Crystals that contain silver, calculated volumes per atom

This table holds calculated volumes per atom for 11 crystals that contain silver. The method was PET-MAD-S 1.6, and the program was UPET. The column of mean atomic mass needs no calculation. The formula fixes it.

```
crystal       structure  mean atomic mass (u)  volume per atom (Å³)
Na4Ag4Te2SeS       I4mm                    74                  23.2
GaAgBrN             R3m                    68                  17.3
AlCuAg2            Pmm2                    77                  15.1
Cu2AgSn            R-3m                    88                  15.8
Ag3Sb             P-6m2                   111                  20.1
LiAg          NiAs type                    57                  16.0
MgInAg2         Heusler                    89                  18.8
AgBiS              Pnma                   116                  28.2
CdAg            WC type                   110                  18.9
La3Ag4Sn4          Immm                   120                  25.3
SrAg4As2           R-3m                    96                  21.1
```

In most cases, where the mean atomic mass is higher, the volume per atom is larger. The trend fails for MgInAg2 against Na4Ag4Te2SeS. Mean atomic mass: 89 u and 74 u. Volume per atom: 18.8 Å³ and 23.2 Å³. The volume per atom of MgInAg2 is smaller despite the higher mean atomic mass. One more exception concerns AlCuAg2 and GaAgBrN. The mean atomic mass is 77 u for AlCuAg2 and 68 u for GaAgBrN, so it is higher for AlCuAg2. The volume per atom is 15.1 Å³ for AlCuAg2 and 17.3 Å³ for GaAgBrN. So AlCuAg2 has the smaller volume per atom here as well.